Calculated mean nearest-neighbour distance, formation energy and maximum atomic spin moment for crystals of space group I4/mmm

The mean nearest-neighbour distance, formation energy and maximum atomic spin moment of 12 crystals of space group I4/mmm were calculated with PBEsol, using VASP 6.6.1, and are collected in the table.

```
crystal,mean nearest-neighbour distance (Å),formation energy (eV/atom),max. spin moment of an atom (μB)
Ce3Hg,3.25,-0.099,0.35
KFe2Sb2,2.74,-0.077,2.07
BaMnGe2,2.71,-0.231,2.53
Fe2NiPt,2.57,-0.144,2.70
Fe5Ni4,2.45,0.016,2.41
LuMn2Si2,2.45,-0.656,1.75
Al3Co4,2.42,-0.239,1.26
Ba2Ni2S2OF2,2.37,-1.927,0.19
Ce2AuO4,2.24,-2.447,0.77
Mn3Cd2O5,2.20,-1.111,4.48
Ce2CuO4,2.17,-2.768,0.62
Na2MnF4,2.08,-2.459,4.46
```

The formation energy of Fe5Ni4, 0.016 eV/atom, is the highest formation energy in the set. At the other end lies Ce2CuO4, with −2.768 eV/atom. The data show a tendency for the mean nearest-neighbour distance to be larger in crystals whose formation energy is higher. Comparing Fe5Ni4 with BaMnGe2 gives a counterexample. The formation energy of Fe5Ni4 (0.016 eV/atom) exceeds that of BaMnGe2 (−0.231 eV/atom), while the mean nearest-neighbour distance of Fe5Ni4 (2.45 Å) is smaller than that of BaMnGe2 (2.71 Å). The 4 crystals that contain oxygen have a mean formation energy of −2.063 eV/atom, the others one of −0.486 eV/atom.